This section collects the ionisation energy, electron affinity and minimum direct gap of 9 films that contain selenium. Every value was obtained from MS2 calculations carried out in VASP 6.6.1. The crystal structures used here had been relaxed beforehand with PBE.

| crystal | crystal structure | film | ionisation energy (eV) | electron affinity (eV) | minimum direct gap (eV) |
|---|---|---|---|---|---|
| GeSnTeSe(11-20) | R3m | 4.2 Å | 5.013 | 3.951 | 1.15 |
| Ge3TeSeS(010) | Cm | 10.0 Å | 5.087 | 4.335 | 0.77 |
| Cd3TeSe2(110) | – | 13 Å, Te at the surface | 5.406 | 4.305 | 1.10 |
| Cd2TeSe(11-20) | P3m1 | 6.8 Å | 5.763 | 3.849 | 1.91 |
| CdSe(110) | – | 13 Å, Se at the surface | 5.896 | 4.503 | 1.39 |
| Cd3Se2S(110) | – | 13 Å, S at the surface | 5.922 | 4.549 | 1.37 |
| Cd5Se2S3(11-20) | R3m | 6.4 Å | 5.956 | 4.057 | 1.90 |
| BiSeCl(010) | Pnma | 8.3 Å | 6.113 | 3.828 | 2.31 |
| Mg3Se2S(11-20) | P3m1 | 8.3 Å | 6.465 | 3.067 | 3.41 |

The two ends of the range in minimum direct gap are marked by Mg3Se2S(11-20), with 3.41 eV, and by Ge3TeSeS(010), with 0.77 eV. In these crystals, a larger minimum direct gap generally goes along with a higher ionisation energy. A counterexample is provided by Cd2TeSe(11-20), whose minimum direct gap of 1.91 eV is larger than the 1.37 eV of Cd3Se2S(110), while its ionisation energy of 5.763 eV is lower than that of Cd3Se2S(110), which is 5.922 eV. Separating the table into the 4 crystals that contain tellurium and the rest gives mean values of the minimum direct gap of 1.23 eV and 2.08 eV respectively.